For each of 7 films with (11-20) faces, the ionisation energy, electron affinity and band gap were calculated using PBE+D4 as implemented in CP2K, and the results are collected in the following table. Prior to these calculations, the geometries were optimised with LDA.

| crystal | crystal structure | film | ionisation energy (eV) | electron affinity (eV) | band gap (eV) |
|---|---|---|---|---|---|
| InN(11-20) | wurtzite | 5.3 Å | 5.2 | 4.76 | 0.414 |
| GaSb(11-20) | – | 8 Å, Sb at the surface | 4.7 | 3.73 | 0.957 |
| Na2BrCl(11-20) | R-3m | 4.0 Å | 6.3 | 2.10 | 4.214 |
| AlGaBiAs(11-20) | R3m | 12.6 Å | 4.4 | 3.99 | 0.371 |
| Al2AsP(11-20) | P3m1 | 5.9 Å | 5.6 | 4.50 | 1.115 |
| Ga2SbAs(11-20) | – | 8 Å, As at the surface | 4.9 | 3.64 | 1.238 |
| Ga2SbP(11-20) | – | 8 Å, P at the surface | 5.2 | 3.87 | 1.360 |

The electron affinity and the band gap are inversely correlated in this set: a larger electron affinity is mostly accompanied by a smaller band gap. A comparison of InN(11-20) and AlGaBiAs(11-20) runs against this tendency. InN(11-20) has the larger electron affinity of the two (4.76 eV against 3.99 eV), while its band gap (0.414 eV) is larger than that of AlGaBiAs(11-20) (0.371 eV). InN(11-20) shows the largest electron affinity of all entries, 4.76 eV. At the other end of the range lies Na2BrCl(11-20), with 2.10 eV.